Listed below are 7 crystals that contain cadmium together with their Young's modulus and static permittivity. All values were obtained from PBE+D3(BJ) calculations performed in Quantum ESPRESSO.

| crystal | structure | Young's modulus (GPa) | static relative permittivity |
|---|---|---|---|
| CdSnBr6 | R3 | 17.7 | 7.7 |
| CdGeBr6 | R3 | 19.0 | 8.6 |
| Cd2I3Cl | R-3m | 21.9 | 9.7 |
| CdCl2 | CdI2 type | 25.4 | 7.1 |
| MgCd2Cl6 | P-31m | 26.7 | 6.6 |
| MgCdCl4 | P2/m | 27.6 | 6.3 |
| Mg2CdCl6 | P-31m | 28.8 | 6.0 |

A higher static permittivity goes, for most of the crystals, with a lower Young's modulus. The tendency does not hold for Cd2I3Cl and CdSnBr6. Although the static permittivity of Cd2I3Cl is higher (9.7 compared with 7.7), its Young's modulus, 21.9 GPa, is higher than that of CdSnBr6, 17.7 GPa.